The minimum direct gap, electronic permittivity and linear thermal expansion coefficient at 300 K of crystals that contain zirconium

This table gathers minimum direct gap, electronic permittivity and linear thermal expansion coefficient at 300 K for 15 crystals that contain zirconium. All of them came from PBEsol calculations run in VASP.

| crystal | structure | minimum direct gap (eV) | electronic relative permittivity | linear thermal expansion at 300 K (×10⁻⁶/K) |
|---|---|---|---|---|
| ZrSiO4 | I4_1/amd | 5.0 | 4.19 | 2.7 |
| ZrO2 | I4_1/amd | 4.1 | 4.48 | 1.2 |
| ZrSiO4 | I4_1/a | 4.4 | 4.59 | 4.3 |
| Zr2SiGeO8 | I-4 | 4.2 | 4.76 | 4.4 |
| ZrHfGe2O8 | I-4 | 4.1 | 4.82 | 4.4 |
| BaZrO3 | I4/mcm | 3.1 | 4.94 | 8.9 |
| ZrO2 | P2_1/c | 3.6 | 5.31 | 5.6 |
| Zr3HfO8 | I-42m | 4.1 | 5.48 | 11.4 |
| ZrTi3O8 | C222 | 2.2 | 6.09 | 5.3 |
| ZrSnS4 | I-4 | 1.5 | 6.14 | 24.4 |
| ZrPtSi | half-Heusler | 1.9 | 16.15 | 6.4 |
| ZrPtGe | half-Heusler | 1.9 | 17.24 | 6.9 |
| ZrCoAs | half-Heusler | 2.0 | 18.01 | 7.6 |
| ZrCoSb | half-Heusler | 1.8 | 18.21 | 7.5 |
| ZrCoBi | half-Heusler | 1.7 | 20.11 | 8.5 |

No crystal in the table exceeded the linear thermal expansion coefficient at 300 K of ZrSnS4, which came to 24.4 ×10⁻⁶/K, and none fell below the 1.2 ×10⁻⁶/K of ZrO2 (I4_1/amd). The electronic permittivity and the linear thermal expansion coefficient at 300 K tended to go up together in this table.

One exception was ZrPtSi compared with BaZrO3. Its electronic permittivity was higher, at 16.15 versus 4.94, but its linear thermal expansion coefficient at 300 K, at 6.4 ×10⁻⁶/K, was smaller than the 8.9 ×10⁻⁶/K of BaZrO3. Among the 9 crystals that contain oxygen, the linear thermal expansion coefficient at 300 K averaged 5.4 ×10⁻⁶/K, against 10.2 ×10⁻⁶/K among the rest.